Computed change in volume per atom and substitution energy: arsenic-doped crystals that contain sulfur

UPET calculations with PET-MAD-S 1.6 give the change in volume per atom and substitution energy listed here for 6 arsenic-doped crystals that contain sulfur.

| crystal | crystal structure | defect | change in volume (%) | substitution energy (eV) |
|---|---|---|---|---|
| Zn6SeS5 | P3m1 | As-doped, cell of 36 atoms | 1.0 | 2.5 |
| ZnCd3SeS3 | Pmm2 | As-doped, cell of 32 atoms | 1.0 | 2.2 |
| SnS | Pnma | As-doped, cell of 32 atoms | -0.6 | 1.4 |
| Cd2TeS | P-4m2 | As-doped, cell of 32 atoms | -1.3 | 1.2 |
| Sn2Pb5Se3S4 | C2 | As-doped, cell of 28 atoms | 0.7 | 1.1 |
| Ga3SbS4 | I4/mmm | As-doped, cell of 32 atoms | 1.4 | 0.0 |

In this table the change in volume per atom and the substitution energy show no clear relation. Defect energies are for neutral defects, with atoms exchanged with the pure elements.